# Calculated layer spacing, interlayer binding energy and minimum direct gap of sheets that contain tellurium

Listed below are the layer spacing, interlayer binding energy and minimum direct gap of 6 sheets that contain tellurium, as calculated with LDA using CP2K.

```
crystal                          form  layer spacing (Å)  binding energy of the two layers (J/m²)  minimum direct gap (eV)
Bi2Te3        turned 180°, Te over Te              11.31                                     0.10                     0.94
BiSbTeSe2        parallel, Se over Se              10.60                                     0.12                     0.80
InTe          turned 180°, Te over Te               9.62                                     0.07                     1.27
GaInTe2    parallel, Te over a hollow               8.51                                     0.16                     0.93
MoTeSe        turned 180°, Te over Se               7.33                                     0.12                     0.81
MoTe2         turned 180°, Te over Mo               6.94                                     0.26                     1.11
```

Of the crystals listed, Bi2Te3 has the largest layer spacing (11.31 Å) and MoTe2 the smallest layer spacing (6.94 Å). In general, a larger layer spacing is accompanied by a lower interlayer binding energy. This trend is not followed by Bi2Te3 and InTe. For Bi2Te3, the layer spacing is 11.31 Å and the interlayer binding energy is 0.10 J/m², while for InTe they are 9.62 Å and 0.07 J/m². Thus the layer spacing of Bi2Te3 is larger, but its interlayer binding energy is higher.